## Crystals that contain tellurium, calculated minimum direct gap, density and mean nearest-neighbour distance

Calculated minimum direct gap, density and mean nearest-neighbour distance for 18 crystals that contain tellurium. Method PBEsol, program VASP. Mean atomic mass is not a calculated result. It follows from the formula.

| crystal | structure | mean atomic mass (u) | minimum direct gap (eV) | density (g/cm³) | mean nearest-neighbour distance (Å) |
|---|---|---|---|---|---|
| Mg5TeS4 | R3m | 38 | 1.07 | 2.6 | 2.4732 |
| Mg2TeS | P6_3mc | 52 | 1.45 | 3.1 | 2.5319 |
| K3TeF | Pm-3m | 53 | 2.45 | 3.1 | 2.8273 |
| Mg5TeSe4 | Imm2 | 57 | 1.84 | 3.4 | 2.5899 |
| MgTe | P4_2/mnm | 76 | 2.34 | 3.6 | 2.7729 |
| K2TeI3Cl3 | R3m | 77 | 1.96 | 3.4 | 2.8910 |
| NbInTe2O2 | P2_1 | 82 | 0.52 | 6.7 | 2.2693 |
| Al7Te10 | R32 | 86 | 1.44 | 4.5 | 2.6082 |
| MgZn3Te4 | Cm | 91 | 1.26 | 5.2 | 2.6482 |
| Ba3TeO2 | I4/mmm | 95 | 1.27 | 5.2 | 2.7026 |
| Mg2Zn3HgTe6 | P3m1 | 101 | 0.51 | 5.4 | 2.6799 |
| Zn2GaAgTe4 | I-42m | 102 | 0.72 | 5.9 | 2.6437 |
| Ga5CuTe8 | P-42m | 102 | 0.19 | 5.8 | 2.6027 |
| Ge2Bi2Te5 | Cm | 133 | 0.33 | 7.1 | 2.8730 |
| Pb5Te2Se2S | Imm2 | 148 | 0.20 | 8.2 | 3.0412 |
| Pb4Te3S | Pm | 155 | 0.40 | 8.2 | 3.0536 |
| SnPb3Te4 | P4/mmm | 156 | 0.24 | 7.9 | 3.1881 |
| Pb8Te7S | Pmmm | 161 | 0.37 | 8.3 | 3.1427 |

The largest minimum direct gap belongs to K3TeF (2.45 eV) and the smallest to Ga5CuTe8 (0.19 eV). Crystals with a larger minimum direct gap mostly have a lower density. Exception: MgTe has the larger minimum direct gap (2.34 eV vs 1.07 eV for Mg5TeS4), but its density is higher (3.6 g/cm³ vs 2.6 g/cm³).